We calculate the Debye temperature, longitudinal speed of sound and formation energy of 18 crystals that contain magnesium with PET-OMat-S in UPET and collect the values in the table below.

```
crystal	structure	elastic Debye temperature (K)	longitudinal speed of sound (km/s)	formation energy (eV/atom)
MgHgTeSe	P3m1	165.0	3.15	-0.623
MgHgTeSe	Pmm2	164.7	3.17	-0.599
MgCd2Te2Se	P3m1	175.7	3.37	-0.679
MgCdHg3S5	Imm2	195.2	3.59	-0.483
MgAg2	cubic Laves	200.5	3.64	-0.084
Mg2Cd3TeSe4	Cm	195.1	3.68	-0.815
Y2MgNiAu	Cmmm	224.9	3.85	-0.591
MgPb2S3	P-3m1	251.4	3.95	-0.793
MgZnTeSe	Cc	226.3	3.97	-0.811
MgAs4	P2_1/c	275.4	4.17	-0.219
Mg8Te3Se4S	P3m1	219.5	4.19	-1.107
Mg2Sn	antifluorite	255.8	4.20	-0.181
MgSiAs2	P3m1	251.3	4.55	-0.144
MgNi2Sb	Heusler	300.0	4.63	-0.228
Mg3ZnSe3S	R3m	269.8	4.71	-1.140
SrMg2AsP	P3m1	380.0	5.50	-0.962
MgSnN2	R-3m	612.9	6.92	-0.313
Mg4HfSi2SnN8	P1	579.1	7.21	-1.042
```

Across these crystals, the longitudinal speed of sound does not follow the formation energy in any clear way. The mean formation energy is -0.825 eV/atom for the 7 crystals that contain selenium and -0.458 eV/atom for all others.